Below are the calculated degree of spin polarisation near the Fermi level and maximum atomic spin moment of 9 crystals that contain chromium. All values were obtained with LDA in SIESTA. The crystal structures had been relaxed beforehand with PBE.

```
crystal	structure	degree of spin polarisation (%)	max. spin moment of an atom (μB)
CrCuAs	P-62m	35	3.75
Y2MnCrO6	P-6m2	96	3.57
CrPS2O2	Cmmm	46	2.90
CrCoAs	P-62m	19	2.57
Ta2CrN3	Immm	39	2.40
VCrS2O2	Cmmm	50	2.39
TiCrMoN3	P3m1	13	2.22
ZrTiCrN3	P3m1	11	2.17
ZrHfCrN3	P3m1	1	1.97
```

Crystals with a larger maximum atomic spin moment tend to have a higher degree of spin polarisation near the Fermi level. CrCuAs and VCrS2O2 run against this tendency: CrCuAs has the larger maximum atomic spin moment (3.75 μB against 2.39 μB), yet its degree of spin polarisation near the Fermi level is lower (35 % against 50 %). The highest degree of spin polarisation near the Fermi level in the table belongs to Y2MnCrO6, at 96 %. The lowest degree of spin polarisation near the Fermi level belongs to ZrHfCrN3, at 1 %. The results do not indicate which of these crystals can actually be made. Some of them have so far only been proposed on paper.